# Computed values for crystals of four elements: density, mean nearest-neighbour distance and density of states near the Fermi level

Below, the density, mean nearest-neighbour distance and density of states near the Fermi level of 17 crystals of four elements are shown. These values were obtained from r2SCAN+SOC calculations in the unnamed plane-wave code. The mean atomic mass is fixed by the formula. It is not obtained from the calculations.

| crystal | structure | density (g/cm³) | mean nearest-neighbour distance (Å) | mean atomic mass (u) | DOS within 0.2 eV of the Fermi level (states/eV per atom) |
|---|---|---|---|---|---|
| AlInSbN | P3m1 | 5.344 | 2.16 | 69 | 0.16 |
| ZrHfTi2Si4 | Pm | 6.190 | 2.53 | 60 | 0.25 |
| HfTi2MoSi4 | Pm | 6.656 | 2.49 | 60 | 0.49 |
| ZrNbCN | R3m | 7.432 | 2.25 | 53 | 0.33 |
| TaMo2SiC4 | P3m1 | 7.447 | 1.99 | 56 | 0.25 |
| Nb4MoC2N3 | P-6m2 | 8.148 | 2.22 | 53 | 0.34 |
| ZrMo2CN2 | P3m1 | 8.211 | 2.17 | 54 | 0.48 |
| Ti2Pd3MoGe3 | Amm2 | 8.731 | 2.54 | 81 | 0.71 |
| PtPbTeSe | P4/mmm | 10.237 | 2.88 | 152 | 0.44 |
| Hf2TiCN2 | I4/mmm | 10.944 | 2.20 | 74 | 0.26 |
| ZrHfTa2Si2 | Fmm2 | 11.061 | 2.66 | 115 | 0.54 |
| ZrHf2CN2 | P3m1 | 11.179 | 2.26 | 81 | 0.26 |
| InAu2PdSb | P3m1 | 11.353 | 2.76 | 147 | 0.41 |
| HfTaMoC3 | Imm2 | 12.107 | 2.22 | 82 | 0.37 |
| ZnGaCuIr | I-4m2 | 12.211 | 2.64 | 98 | 0.31 |
| IrRuWMo | Pmmm | 16.154 | 2.74 | 143 | 0.74 |
| RhIrWMo | Pmmm | 16.252 | 2.75 | 144 | 0.47 |

- At the top of the range in mean nearest-neighbour distance stands PtPbTeSe, with 2.88 Å. At the bottom stands TaMo2SiC4, with 1.99 Å.
- A tendency is seen between mean atomic mass and mean nearest-neighbour distance. Where the mean atomic mass is higher, the mean nearest-neighbour distance is mostly larger too.
- One exception is AlInSbN compared with ZrNbCN: AlInSbN has the higher mean atomic mass of the two (69 u against 53 u), yet its mean nearest-neighbour distance is smaller (2.16 Å against 2.25 Å).